Calculated maximum atomic spin moment and formation energy for crystals of space group Cmmm

The table lists the maximum atomic spin moment and formation energy of 9 crystals of space group Cmmm, calculated with PBEsol in GPAW 26.7.0. The mean atomic mass is not a result of the calculations but follows from the formula.

| crystal | max. spin moment of an atom (μB) | mean atomic mass (u) | formation energy (eV/atom) |
|---|---|---|---|
| Fe5Co4Ni | 2.71 | 57.4 | −0.0013 |
| Fe2Ni9Pt | 2.80 | 69.6 | −0.0653 |
| Co5W2Mo | 1.03 | 94.8 | 0.0254 |
| MoSeO4 | 0.95 | 39.8 | −1.1152 |
| TaVO4 | 1.63 | 49.3 | −2.5927 |
| MnAl4NiRu2 | 1.98 | 53.0 | −0.5508 |
| SrNi2O3 | 0.32 | 42.2 | −1.4395 |
| NbFeO4 | 3.86 | 35.5 | −2.0489 |
| Mn2Ni9Pt | 3.02 | 69.4 | −0.0547 |

Knowing the maximum atomic spin moment tells us little about the mean atomic mass here. SrNi2O3 shows the smallest maximum atomic spin moment, 0.32 μB, and NbFeO4 the largest, 3.86 μB.